Crystals that contain selenium: density and volume per atom

For 8 crystals that contain selenium I ran PBE calculations in Quantum ESPRESSO. The table gives the resulting density and volume per atom. Unlike the other columns, the mean atomic mass needs no calculation. The formula gives it.

| crystal | structure | density (g/cm³) | mean atomic mass (u) | volume per atom (Å³) |
|---|---|---|---|---|
| BaSrTi2Se6 | P4/mmm | 5.125 | 79 | 25.7 |
| MgPb2SeS2 | P3m1 | 6.454 | 97 | 25.0 |
| Sn4SeS7 | R3m | 4.316 | 65 | 24.9 |
| MgZnSeS | Pm | 3.573 | 50 | 23.3 |
| GaIn2Se3 | Immm | 6.024 | 89 | 24.6 |
| BaMgTeSe | R3m | 4.854 | 92 | 31.5 |
| Ge4Te3Se | R3m | 5.742 | 94 | 27.2 |
| MgSnSe2 | R-3m | 5.072 | 75 | 24.6 |

A higher density tends to go with a higher mean atomic mass, though not in every case. Compare BaSrTi2Se6 and BaMgTeSe. The density of BaSrTi2Se6 is higher (5.125 g/cm³ against 4.854 g/cm³), but its mean atomic mass, 79 u, is lower than that of BaMgTeSe, 92 u. The heavier atoms of BaMgTeSe do not make it the denser of the two. Its volume per atom is 31.5 Å³, compared with 25.7 Å³ for BaSrTi2Se6, and this larger volume is what lowers its density. The density ranges from 3.573 g/cm³ for MgZnSeS to 6.454 g/cm³ for MgPb2SeS2.